This table lists the volume per atom and band gap of 8 crystals that contain oxygen, which I calculated with PBE in Quantum ESPRESSO 7.5.

```
crystal     structure  volume per atom (Å³)  band gap (eV)
Ba2TiO4        I4/mmm                 15.69           1.81
TaBiO4           Cmmm                 14.52           1.89
NbRuPb2O6      P4/mmm                 13.18           0.00
Mg2Zn5CdO8        R3m                 12.81           0.37
Ca2LiReO6       Fm-3m                 11.56           1.71
LaYFe2O6       P4/mmm                 11.18           0.00
VWO4             Cmmm                 10.83           0.00
Li4CoCuO4        P2/m                  9.54           0.00
```

Crystals with a larger volume per atom mostly have a larger band gap as well. Compare NbRuPb2O6 with Ca2LiReO6. With 13.18 Å³ against 11.56 Å³, NbRuPb2O6 has a larger volume per atom, yet its band gap of 0.00 eV is smaller than the 1.71 eV of Ca2LiReO6. I used PBE for the band gaps, which usually come out smaller than measured values.